## Data on crystals that contain carbon: minimum optical phonon frequency, effective hole mass and volume per atom

All minimum optical phonon frequency, effective hole mass and volume per atom values for the 13 crystals that contain carbon below were calculated in VASP at the r2SCAN level.

| crystal | structure | min. optical phonon at Γ (cm⁻¹) | hole mass (mₑ) | volume per atom (Å³) |
|---|---|---|---|---|
| Sc3C2I | P-3m1 | 69.31 | 0.396 | 17.128 |
| SrAs2C | R-3m | 78.03 | 0.256 | 34.060 |
| Lu2H2C | I-4m2 | 96.14 | 0.522 | 19.789 |
| SrP2C | R-3m | 102.83 | 0.300 | 30.833 |
| GeC | P6_3mc | 122.63 | 0.434 | 11.933 |
| Y2H2C | I-4m2 | 133.78 | 0.472 | 21.673 |
| Si7PbC8 | F-43m | 137.26 | 0.771 | 11.181 |
| BaCO3 | R3m | 154.38 | 2.627 | 15.175 |
| Al2CO | R-3m | 156.32 | 0.621 | 9.873 |
| ZrSi3C4 | Amm2 | 156.71 | 1.263 | 11.840 |
| Al4C3 | R-3m | 180.44 | 0.751 | 11.428 |
| TiSiC2 | P-4m2 | 272.02 | 1.234 | 11.751 |
| Be2C | antifluorite | 632.03 | 0.297 | 6.756 |

Among the entries, Be2C has the highest minimum optical phonon frequency at 632.03 cm⁻¹, while Sc3C2I has the lowest, at 69.31 cm⁻¹. The volume per atom and the minimum optical phonon frequency tend to move in opposite directions: where the volume per atom is larger, the minimum optical phonon frequency is mostly lower. This is not without exceptions. SrP2C, whose volume per atom of 30.833 Å³ is larger than that of Sc3C2I (17.128 Å³), has a minimum optical phonon frequency of 102.83 cm⁻¹, which is higher than the 69.31 cm⁻¹ of Sc3C2I.